Zinc-doped crystals and their calculated substitution energy and maximum gap near the Fermi level

Below are the substitution energy and maximum gap near the Fermi level of 10 zinc-doped crystals. They were calculated with PBE+D3(BJ). The program was VASP.

| crystal | crystal structure | defect | substitution energy (eV) | max. gap near the Fermi level (eV) |
|---|---|---|---|---|
| GaInSe2 | Pm | Zn-doped, cell of 32 atoms | 0.602 | 0.27 |
| BiSbTe3 | R3m | Zn-doped, cell of 35 atoms | 0.299 | 0.42 |
| Ga8Se5S3 | P3m1 | Zn-doped, cell of 48 atoms | 0.796 | 0.53 |
| GaInSeS | P3m1 | Zn-doped, cell of 32 atoms | 0.591 | 0.54 |
| Sb2TeSeS | R3m | Zn-doped, cell of 35 atoms | -0.205 | 0.62 |
| AuBr | P4_2/ncm | Zn-doped, −1.6% biaxial strain in the (001) plane, cell of 32 atoms | 0.003 | 0.63 |
| GaS | R-3m | Zn-doped, cell of 28 atoms | 0.802 | 1.18 |
| LiInI2Br2 | P2/m | Zn-doped, cell of 24 atoms | 1.480 | 1.31 |
| CdMoTeO6 | P-42_1m | Zn-doped, cell of 36 atoms | -0.379 | 3.05 |
| CdCl2 | R-3m | Zn-doped, cell of 36 atoms | 0.112 | 3.46 |

The substitution energy does not follow the maximum gap near the Fermi level in any clear way here. The 3 crystals that contain tellurium have a mean substitution energy of -0.095 eV. The remaining crystals have a mean of 0.627 eV. All defects here carry no charge. The energies refer to exchanging atoms with the pure elements.